**Mean nearest-neighbour distance and surface energy of films that contain germanium**

With PET-OMat-S in UPET, the mean nearest-neighbour distance and surface energy were calculated for 12 films that contain germanium. The table collects the results.

```
crystal,crystal structure,film,mean nearest-neighbour distance (Å),surface energy (J/m²)
Ta3Si5Ge(001),C2,19.9 Å,2.5847,2.0
TiSiGe(110),F222,8.5 Å,2.5503,1.8
W3Si4Ge2(010),Fmm2,13.9 Å,2.5736,1.6
Rh2SiGe(100),Pmn2_1,8.0 Å,2.3932,1.5
NiPdGe(100),Pmn2_1,5.9 Å,2.4221,1.3
NiPd2IrGe2(001),P-4m2,19.1 Å,2.4818,1.1
CaSiGe(11-20),R3m,5.8 Å,2.6117,0.8
Al2Ga2PdGe(11-20),R3m,6.4 Å,2.5590,0.7
CdGeP2(110),I-42d,8.1 Å,2.3808,0.6
BaGe2(110),I4_1/amd,10.0 Å,2.7702,0.4
MgGeAsP(11-20),R3m,4.0 Å,2.3617,0.3
GeSnTeS(010),Cm,8.4 Å,2.6017,0.2
```

In this table, mean nearest-neighbour distance and surface energy show no clear relation. A close match in mean nearest-neighbour distance does not mean a close match in surface energy. Rh2SiGe(100) has 2.3932 Å and CdGeP2(110) 2.3808 Å, yet the surface energy is 1.5 J/m² for the one and 0.6 J/m² for the other.